## Computed values of density of states near the Fermi level and defect formation energy for point defects in crystals that contain hafnium

The following table contains density of states near the Fermi level and defect formation energy for 10 point defects in crystals that contain hafnium. The values were calculated with GPAW 26.7.0 at the PBEsol level.

| crystal | crystal structure | defect | DOS within 0.4 eV of the Fermi level (states/eV per atom) | defect formation energy (eV) |
|---|---|---|---|---|
| ZrHfN2 | P-6m2 | N vacancy, cell of 35 atoms | 0.278 | 3.581 |
| ZrHf9 | P-6m2 | Hf vacancy (site 5 of 5), cell of 39 atoms | 0.947 | 2.335 |
| HfTaSi2 | R-3m | Si vacancy, cell of 27 atoms | 0.420 | 1.776 |
| HfMoPb2S4 | P-6m2 | Mo vacancy, cell of 31 atoms | 0.524 | 3.820 |
| HfC | rock salt | C vacancy, cell of 31 atoms | 0.188 | 1.339 |
| HfTaN2 | P-6m2 | N vacancy, cell of 35 atoms | 0.355 | 3.208 |
| Hf2Ti6CN7 | I4/mmm | N vacancy (site 2 of 3), cell of 31 atoms | 0.377 | 2.752 |
| SrHfB2C2 | P-3m1 | C vacancy, cell of 23 atoms | 0.280 | 3.101 |
| HfTi3Be4Si4 | P2/m | Ti vacancy (site 3 of 3), cell of 23 atoms | 0.360 | 3.619 |
| HfTiGa4 | I-4m2 | Hf-on-Ga antisite (next to 6 Ga, 2 Hf and 4 Ti), cell of 24 atoms | 0.450 | 1.146 |

No systematic connection is found between the density of states near the Fermi level and the defect formation energy of the crystals listed. The defect formation energy ranges from 1.146 eV for the Hf-on-Ga antisite in HfTiGa4 to 3.820 eV for the Mo vacancy in HfMoPb2S4.